Each row gives the bulk modulus, shear modulus, linear thermal expansion coefficient at 300 K and elastic constant C44 of one of 14 crystals with the rock-salt structure, as calculated with PET-OMAD-S in UPET 0.3.1.

```
crystal,bulk modulus (GPa),shear modulus (GPa),linear thermal expansion at 300 K (×10⁻⁶/K),C44 (GPa)
AlN,252.75,221.57,7.73,299
ZrN,239.96,134.08,6.82,96
SrO,88.29,55.85,12.78,51
InP,80.24,37.85,15.54,25
SnAs,69.26,29.37,18.35,21
SrSe,40.48,26.73,17.98,19
CaTe,42.01,25.65,13.78,19
PbSe,47.76,21.63,21.84,10
BaTe,30.05,15.68,17.91,9
KCl,17.89,9.80,40.18,7
RbCl,16.33,8.41,37.40,5
KBr,14.89,7.84,42.52,5
TlI,16.53,6.10,39.00,2
CsBr,12.07,5.51,39.59,3
```

Linear thermal expansion coefficient at 300 K ranges from 6.82 ×10⁻⁶/K for ZrN to 42.52 ×10⁻⁶/K for KBr. On the whole, as linear thermal expansion coefficient at 300 K rises, shear modulus falls, with some departures. SnAs and CaTe do not fit. The linear thermal expansion coefficient at 300 K is larger for SnAs (18.35 ×10⁻⁶/K against 13.78 ×10⁻⁶/K), while the shear modulus of SnAs is higher (29.37 GPa against 25.65 GPa).